**Results for crystals of space group P-31m that contain oxygen: formation energy, minimum optical phonon frequency and lattice parameter c**

Listed below are 6 crystals of space group P-31m that contain oxygen with their formation energy, minimum optical phonon frequency and lattice parameter c. All values were computed with PBE using VASP.

```json
[
  {"crystal": "PbSb2O6", "formation energy (eV/atom)": -1.44, "min. optical phonon at Γ (cm⁻¹)": 68.66, "c (Å)": 5.471},
  {"crystal": "BaSb2O6", "formation energy (eV/atom)": -1.91, "min. optical phonon at Γ (cm⁻¹)": 86.93, "c (Å)": 5.873},
  {"crystal": "HgAs2O6", "formation energy (eV/atom)": -1.00, "min. optical phonon at Γ (cm⁻¹)": 88.81, "c (Å)": 5.114},
  {"crystal": "CdAs2O6", "formation energy (eV/atom)": -1.24, "min. optical phonon at Γ (cm⁻¹)": 122.43, "c (Å)": 4.985},
  {"crystal": "MnAs2O6", "formation energy (eV/atom)": -1.28, "min. optical phonon at Γ (cm⁻¹)": 143.41, "c (Å)": 4.737},
  {"crystal": "PdAs2O6", "formation energy (eV/atom)": -0.89, "min. optical phonon at Γ (cm⁻¹)": 166.44, "c (Å)": 4.694}
]
```

A larger lattice parameter c generally goes with a lower minimum optical phonon frequency. An exception is BaSb2O6. With a larger lattice parameter c than PbSb2O6 (5.873 Å and 5.471 Å), it has the higher minimum optical phonon frequency (86.93 cm⁻¹ and 68.66 cm⁻¹). PdAs2O6 shows the highest minimum optical phonon frequency of the set, 166.44 cm⁻¹, and PbSb2O6 the lowest, 68.66 cm⁻¹.